For 14 crystals that contain silicon, the formation energy, maximum zone-centre phonon frequency without LO shift and volume per atom were computed at the SevenNet-0+D3(BJ) level in SevenNet 0.13.0 and are listed here.

| crystal | structure | formation energy (eV/atom) | max. phonon at Γ, no LO shift (cm⁻¹) | volume per atom (Å³) |
|---|---|---|---|---|
| Si3CO8 | Cmmm | −1.8518 | 1040.8 | 7.638 |
| Ga4SiSnO10 | Amm2 | −1.9927 | 833.8 | 11.191 |
| SiCO4 | P-6m2 | −1.7217 | 1271.9 | 13.578 |
| Si4SN4O | Cm | −1.3908 | 1006.3 | 12.429 |
| Y4HfSi3O14 | R-3m | −3.3136 | 793.4 | 10.900 |
| LuScSi2O7 | C2 | −3.3299 | 1081.3 | 12.017 |
| SnSiO4 | C2 | −2.0907 | 1127.4 | 17.531 |
| SnSiO4 | P6_3mc | −2.0249 | 1147.1 | 22.698 |
| SiCO4 | P6_3mc | −1.7365 | 1312.3 | 13.611 |
| Si2GeSnO8 | Cmm2 | −2.1856 | 871.4 | 9.363 |
| BaSr2MgSi2O8 | P-3m1 | −3.1328 | 989.0 | 13.227 |
| Si2CO6 | C222 | −2.1630 | 1240.5 | 11.721 |
| TiSiCO6 | P2 | −2.2436 | 1208.3 | 13.530 |
| In2SiGeO7 | Cm | −2.0360 | 1047.4 | 12.699 |

On the whole, the maximum zone-centre phonon frequency without LO shift tended to be higher where the volume per atom was larger. Comparing BaSr2MgSi2O8 with Si2CO6 gave an exception. BaSr2MgSi2O8 had a larger volume per atom, 13.227 Å³ against 11.721 Å³, and still a maximum zone-centre phonon frequency without LO shift that was lower, 989.0 cm⁻¹ against 1240.5 cm⁻¹. The trend also failed for Ga4SiSnO10 and Si3CO8. Although Ga4SiSnO10 had a larger volume per atom than Si3CO8 (11.191 Å³ vs. 7.638 Å³), the maximum zone-centre phonon frequency without LO shift of Ga4SiSnO10 (833.8 cm⁻¹) was lower than that of Si3CO8 (1040.8 cm⁻¹). The largest volume per atom in the table was found for SnSiO4 (P6_3mc), at 22.698 Å³. The smallest volume per atom was that of Si3CO8, at 7.638 Å³. It was not shown by these calculations that all the crystals can be made. Some of them are only on paper.